Calculations with RPBE, run in VASP, provide the density and mean nearest-neighbour distance of the 14 crystals of space group Pm-3m below.

```
crystal  density (g/cm³)  mean nearest-neighbour distance (Å)
Mn3AlC              6.02                                 2.07
Te                  6.30                                 3.23
Sb                  6.56                                 3.13
Sc3AlN4             4.06                                 2.23
Co3InN              8.68                                 2.10
HfNb3N4             9.38                                 2.25
Nb4C3N              7.62                                 2.26
ScAl3N4             3.95                                 2.12
Hf3NbN4            12.15                                 2.27
Al3NiN              4.17                                 2.13
Mg3ZnS4             3.07                                 2.62
Ti4C3N              4.91                                 2.17
Sc3HfN4             6.54                                 2.27
HfTa3C4            13.70                                 2.27
```

The density and the mean nearest-neighbour distance show no clear relation in this table. The density hardly differs between Sb and Sc3HfN4, at 6.56 g/cm³ and 6.54 g/cm³, while the mean nearest-neighbour distance differs clearly, at 3.13 Å and 2.27 Å. Te shows the largest mean nearest-neighbour distance in the table, at 3.23 Å, while Mn3AlC shows the smallest mean nearest-neighbour distance, at 2.07 Å.